Crystals that contain iron: computed density and volume per atom

For 10 crystals that contain iron we compute the density and volume per atom with MACE-MPA-0 in MACE. The table gives the values.

| crystal | density (g/cm³) | volume per atom (Å³) |
|---|---|---|
| FeNi2Pt (P-6m2) | 12.0 | 12.7 |
| FeRu (P4/nmm) | 10.2 | 12.8 |
| InFe3Rh4 (Pmmm) | 9.8 | 14.6 |
| FePdAs (P-62m) | 9.1 | 14.5 |
| Fe3Co2Ni7 (P-4m2) | 8.6 | 11.2 |
| ScFeBi2O6 (Cm) | 7.0 | 14.6 |
| Mn3FeP4 (Pm) | 6.3 | 11.3 |
| TiFeH2 (Cmmm) | 5.9 | 7.4 |
| Ti2FeCoO6 (R3) | 4.7 | 10.9 |
| Cr4FeCuS8 (F-43m) | 4.0 | 17.4 |

Cr4FeCuS8 gives the largest volume per atom, 17.4 Å³. At the other end, TiFeH2 gives 7.4 Å³. We find no clear connection between the volume per atom and the density here. A crystal's density is its mean atomic mass divided by its volume per atom. For masses in u and volumes in Å³, the factor 1.6605 yields g/cm³.